## Crystals that contain magnesium: longitudinal speed of sound and Young's modulus

For 14 crystals that contain magnesium, I calculated longitudinal speed of sound and Young's modulus with SevenNet-l3i5 in SevenNet, and the table collects them.

```
crystal        structure  longitudinal speed of sound (km/s)  Young's modulus (GPa)
MgHgS2               R3m                                3.77                     41
MgTiSnO5          Cmc2_1                                7.05                    157
LuMgScGe2           Cmmm                                4.35                     86
Mg6Si2B            P-62m                                6.64                     69
Mg2Sc2AlGaO8          Pm                                8.00                    174
Mg4Ta2O9              P3                                4.74                    103
Mg2ZnCdO4           P4mm                                5.92                    125
MgSc3O             Pm-3m                                6.84                    100
Mg5TeS4             I4/m                                6.00                     94
Mg2SeS              P3m1                                5.26                     47
MgZn4CdO6             Cm                                5.64                     95
MgZnSiO4      I2_12_12_1                                6.94                    118
Mg3CdHg2Te6           Pm                                2.99                     30
MgScCu2          Heusler                                5.23                     85
```

Crystals with a higher longitudinal speed of sound mostly have a higher Young's modulus as well, though not in every case. Mg6Si2B goes against this: its longitudinal speed of sound is higher than that of Mg4Ta2O9 (6.64 km/s against 4.74 km/s), yet its Young's modulus is lower, 69 GPa against 103 GPa. There is also a mismatch between MgSc3O and Mg2ZnCdO4. With 6.84 km/s, MgSc3O has a higher longitudinal speed of sound than Mg2ZnCdO4 at 5.92 km/s, and still the Young's modulus of MgSc3O, 100 GPa, is lower than the 125 GPa found for Mg2ZnCdO4. Splitting the table, the 7 crystals that contain oxygen average 6.45 km/s in longitudinal speed of sound, and the others 4.89 km/s.